This table brings together 11 crystals of space group Amm2 that contain oxygen and reports their minimum direct gap, mean nearest-neighbour distance and lattice parameter b, which we compute with PBEsol in CP2K.

\begin{tabular}{lrrr}
\hline
crystal & minimum direct gap (eV) & mean nearest-neighbour distance (Å) & b (Å) \\
\hline
WMoO6 & 1.2 & 1.792 & 5.489 \\
BaCaTi2O6 & 2.4 & 2.033 & 5.581 \\
Sr2HfTiO6 & 3.0 & 2.085 & 5.695 \\
Sr2TiSnO6 & 2.9 & 2.090 & 5.704 \\
BaCaHf2O6 & 4.1 & 2.152 & 5.793 \\
RbNbO3 & 3.0 & 2.086 & 5.842 \\
SrZr2PbO6 & 3.6 & 2.139 & 5.866 \\
BaCaZr2O6 & 3.6 & 2.161 & 5.868 \\
TaNb2VO10 & 1.9 & 1.815 & 7.023 \\
Zr3TiO8 & 2.8 & 2.009 & 7.065 \\
K2TaNbO6 & 1.8 & 2.112 & 7.953 \\
\hline
\end{tabular}

BaCaHf2O6 has the largest minimum direct gap in the table, 4.1 eV, and WMoO6 the smallest, 1.2 eV. The minimum direct gap and the mean nearest-neighbour distance mostly rise together in this table.

Compare Sr2HfTiO6 with K2TaNbO6: the minimum direct gap of Sr2HfTiO6, 3.0 eV, exceeds that of K2TaNbO6, 1.8 eV, yet the mean nearest-neighbour distance of Sr2HfTiO6, 2.085 Å, is smaller than the 2.112 Å of K2TaNbO6. Down one group of the periodic table, with only one element changing, the minimum direct gap rises at each step: BaCaTi2O6 2.4 eV, BaCaZr2O6 3.6 eV, BaCaHf2O6 4.1 eV. Averaged over the 3 crystals that contain calcium, the minimum direct gap comes to 3.4 eV, compared with 2.5 eV for the rest.